The table lists the density and volume per atom of 11 crystals that contain zirconium, calculated with PET-OMAD-S in UPET. Mean atomic masses come from the chemical formulas, not from the calculations.

| crystal | structure | mean atomic mass (u) | density (g/cm³) | volume per atom (Å³) |
|---|---|---|---|---|
| ZrHfSiGe | Pmm2 | 93 | 8.6 | 17.9 |
| ZrAl3 | I4/mmm | 43 | 4.2 | 17.0 |
| Zr2HfTaGe4 | Pmmm | 104 | 9.6 | 18.0 |
| ZrMo5N6 | C2/m | 55 | 8.9 | 10.1 |
| Zr5Sn3O | P6_3/mcm | 92 | 8.0 | 19.2 |
| Zr3Si2GeN8 | Pm | 37 | 4.5 | 13.5 |
| ZrFe2Si2 | I4/mmm | 52 | 6.4 | 13.4 |
| ZrNb3N4 | Pm-3m | 53 | 8.2 | 10.8 |
| ZrHfTi2Si4Ge4 | C222 | 64 | 6.7 | 15.8 |
| ZrWSi2 | Pmc2_1 | 83 | 8.9 | 15.4 |
| BaSrZrSnO6 | F-43m | 53 | 6.3 | 14.0 |

Crystals with a higher mean atomic mass tend to have a higher density, though not in every case. Zr5Sn3O has a higher mean atomic mass than ZrMo5N6 (92 u against 55 u). Its density, at 8.0 g/cm³, is nevertheless lower than the 8.9 g/cm³ of ZrMo5N6. Zr5Sn3O is less dense than ZrMo5N6 although its atoms are heavier. The reason is the larger volume per atom, 19.2 Å³ against 10.1 Å³, since density is the mean atomic mass divided by the volume per atom. Of the crystals listed, Zr2HfTaGe4 has the highest density, at 9.6 g/cm³, and ZrAl3 the lowest, at 4.2 g/cm³.